# Crystals that contain selenium: minimum direct gaps

We have now calculated the minimum direct gaps for 6 crystals that contain selenium, using G0W0@PBE in VASP, and the results are collected in the table. For the geometry, we relied on structures relaxed earlier with PBE. The mean atomic mass is given by the formula of each crystal and is not an output of the calculations.

| crystal | structure | minimum direct gap (eV) | mean atomic mass (u) |
|---|---|---|---|
| CsAuSe | Cmcm | 3.21 | 136.28 |
| Zn4Te3Se | P3m1 | 1.32 | 90.41 |
| Zr3HfSe8 | P-4m2 | 0.85 | 90.33 |
| FeSe2 | Pnnm | 0.83 | 71.26 |
| MgSe | wurtzite | 4.05 | 51.64 |
| Na2Se | P6_3/mmc | 2.27 | 41.65 |

Across these crystals, the minimum direct gap does not follow the mean atomic mass in any obvious direction. Of the crystals in the table, MgSe has the largest minimum direct gap, at 4.05 eV, and FeSe2 the smallest, at 0.83 eV.